Crystals of space group R-3m: volume per atom, c-axis lattice thermal conductivity at 300 K, elastic constant C11 and elastic constant C44

This table lists the volume per atom, c-axis lattice thermal conductivity at 300 K, elastic constant C11 and elastic constant C44 of 7 crystals of space group R-3m. All values were calculated with PET-MAD-S 1.6 in UPET 0.3.1.

| crystal | volume per atom (Å³) | c-axis lattice thermal conductivity at 300 K (W/(m K)) | C11 (GPa) | C44 (GPa) |
|---|---|---|---|---|
| SiGe5N8 | 9.6 | 50.1 | 530 | 158 |
| Y2ScInN4 | 13.3 | 6.2 | 329 | 89 |
| MgCdSe2 | 21.7 | 2.1 | 115 | 34 |
| Ba2AuClO2 | 26.2 | 1.9 | 72 | 10 |
| SiSn | 27.3 | 10.4 | 106 | 28 |
| K4ZnAs2 | 36.2 | 1.0 | 33 | 6 |
| CsLaTe2 | 43.4 | 1.3 | 43 | 17 |

Across the table, a higher elastic constant C44 tends to go with a higher elastic constant C11. Compare CsLaTe2 with Ba2AuClO2. Although CsLaTe2 has the higher elastic constant C44 (17 GPa, against 10 GPa), its elastic constant C11 of 43 GPa is lower than the 72 GPa of Ba2AuClO2. SiGe5N8 has the highest elastic constant C44 in the table, at 158 GPa. The lowest elastic constant C44 belongs to K4ZnAs2, at 6 GPa.